Overview of density and minimum direct gap for crystals that contain hydrogen

The table below lists the density and minimum direct gap of 10 crystals that contain hydrogen, all calculated with PBE in ABINIT.

| crystal | density (g/cm³) | minimum direct gap (eV) |
|---|---|---|
| LiH (rock salt) | 0.82 | 2.992 |
| LiHS (Pmc2_1) | 1.38 | 3.487 |
| NaH (rock salt) | 1.39 | 4.573 |
| MgH2 (Pa-3) | 1.56 | 3.400 |
| CaH2 (fluorite) | 1.75 | 2.872 |
| BaH2 (fluorite) | 3.65 | 2.099 |
| SrGaSiH (P3m1) | 4.08 | 1.095 |
| BaH2 (P-62m) | 4.21 | 3.342 |
| BaH2 (P6_3/mmc) | 4.51 | 2.824 |
| ZnHF (half-Heusler) | 4.65 | 2.073 |

The largest minimum direct gap in the table belongs to NaH (4.573 eV), the smallest minimum direct gap to SrGaSiH (1.095 eV). There is a rough trend that the density is lower where the minimum direct gap is larger. The trend breaks for NaH and LiH. NaH has a minimum direct gap of 4.573 eV and LiH one of 2.992 eV, yet the density is 1.39 g/cm³ for NaH and 0.82 g/cm³ for LiH, so higher for NaH. For MgH2 and BaH2 (P-62m) the minimum direct gap is nearly the same (3.400 eV vs. 3.342 eV), but the density differs noticeably (1.56 g/cm³ vs. 4.21 g/cm³).